Computed band gaps of crystals that contain antimony

Here we have 11 crystals that contain antimony. Their band gaps were computed with TPSS, using VASP 6.6.1. The crystal structures had been relaxed beforehand, using PBEsol. The mean atomic mass in the table is not a calculated result: it follows directly from the chemical formula.

\begin{tabular}{lrrr}
\hline
crystal & structure & mean atomic mass (u) & band gap (eV) \\
\hline
MnIrSb & half-Heusler & 123 & 0.00 \\
GaSb2AsP2 & Imm2 & 75 & 0.00 \\
GaInSbN & Pmm2 & 80 & 0.00 \\
GaInSbP & Pmm2 & 84 & 0.00 \\
GaInSbAs & Pmm2 & 95 & 0.00 \\
AlGa7Sb8 & P3m1 & 93 & 0.19 \\
AlGaIn2Sb4 & Pm & 102 & 0.25 \\
In2SbCl & Pmn2\_1 & 97 & 0.26 \\
OsSb2 & Pnnm & 145 & 0.32 \\
Al4In4Sb5As3 & Pmm2 & 88 & 0.44 \\
AlSb & zinc blende & 74 & 1.29 \\
\hline
\end{tabular}

Taking the 4 crystals that contain aluminium on their own gives a mean band gap of 0.54 eV, against 0.08 eV for the others. The band gap and the mean atomic mass appear to vary independently across this table.